The table lists the density of states near the Fermi level, density and volume per atom of 10 crystals that contain titanium, calculated with vdW-DF-cx in SIESTA.

```
crystal     structure  DOS within 0.2 eV of the Fermi level (states/eV per atom)  density (g/cm³)  volume per atom (Å³)
TiPtTe2S2        P2/m                                                       0.41            7.053                 22.06
TiAl        NiAs type                                                       1.16            3.743                 16.60
HfTiV2Si4         R3m                                                       0.77            6.103                 14.98
Ti2VMoSi4        Pmm2                                                       0.61            5.161                 14.28
Ba2TiTaO6      P4/mmm                                                       0.21            7.523                 13.23
TiAlBi2O6      P4/mmm                                                       0.30            8.469                 11.55
Hf3TiN4          R-3m                                                       0.31           11.977                 11.08
Zr2HfTi2N5       R-3m                                                       0.38            8.035                 10.89
TiNbN2           Pmm2                                                       0.61            6.851                 10.23
TiN         rock salt                                                       0.41            5.444                  9.44
```

At 11.977 g/cm³, the density of Hf3TiN4 is the highest. At 3.743 g/cm³, that of TiAl is the lowest. As a tendency, the density is lower where the density of states near the Fermi level is higher.

An exception: Hf3TiN4 has a higher density of states near the Fermi level than Ba2TiTaO6 (0.31 states/eV per atom against 0.21 states/eV per atom), and still its density of 11.977 g/cm³ is higher than that of Ba2TiTaO6, 7.523 g/cm³. Averaged over the 3 crystals that contain hafnium, the density is 8.705 g/cm³, against 6.321 g/cm³ for the others.